The distance to the site's neighbours, substitution energy and change in volume per atom of arsenic-doped crystals

The table summarizes PBEsol results from GPAW for the distance to the site's neighbours, substitution energy and change in volume per atom of 18 arsenic-doped crystals.

| crystal | crystal structure | defect | mean distance to neighbours (Å) | substitution energy (eV) | change in volume (%) |
|---|---|---|---|---|---|
| Si11Ge | P3m1 | As-doped, cell of 48 atoms | 2.42 | 0.30 | −0.13 |
| Co4Si3Ge | R3 | As-doped, cell of 32 atoms | 2.57 | 0.49 | 0.11 |
| Si2Ge | P3m1 | As-doped, cell of 48 atoms | 2.47 | 0.39 | 0.17 |
| SiGe5Sn2 | P3m1 | As-doped, cell of 32 atoms | 2.51 | 0.26 | −0.87 |
| Si5Ge3 | Pm | As-doped, cell of 32 atoms | 2.45 | 0.52 | 0.14 |
| ZnCd2HgSe3S | Pm | As-doped, cell of 32 atoms | 2.52 | 1.60 | −0.33 |
| Te2S | C2 | As-doped, cell of 24 atoms | 2.32 | 0.20 | −2.56 |
| Si3Ge | Fmm2 | As-doped, cell of 32 atoms | 2.44 | 0.27 | 0.05 |
| YAl2Ge2 | P-3m1 | As-doped, cell of 30 atoms | 2.57 | −0.17 | 0.28 |
| SiGe7 | P3m1 | As-doped, cell of 32 atoms | 2.52 | 0.28 | 1.21 |
| Si3Sn | P-4m2 | As-doped, cell of 32 atoms | 2.44 | 0.14 | −1.67 |
| TaGe2 | P6_222 | As-doped, cell of 27 atoms | 2.78 | 0.13 | 0.12 |
| Ge4Sn | R3m | As-doped, cell of 30 atoms | 2.50 | 0.29 | −0.66 |
| SiC | zinc blende | As-doped, cell of 54 atoms | 2.20 | 3.35 | 2.61 |
| Si7Ge | Cm | As-doped, cell of 32 atoms | 2.43 | 0.27 | −0.16 |
| SiGe3 | Cm | As-doped, cell of 36 atoms | 2.49 | 0.57 | 0.66 |
| Si2Ge3C | P3m1 | As-doped, cell of 24 atoms | 2.41 | 0.08 | 0.28 |
| SiGe | P-3m1 | As-doped, cell of 32 atoms | 2.44 | 0.45 | 0.09 |

The substitution energy spans from −0.17 eV for As-doped YAl2Ge2 up to 3.35 eV for As-doped SiC. We find no consistent pattern linking the change in volume per atom to the substitution energy in this table.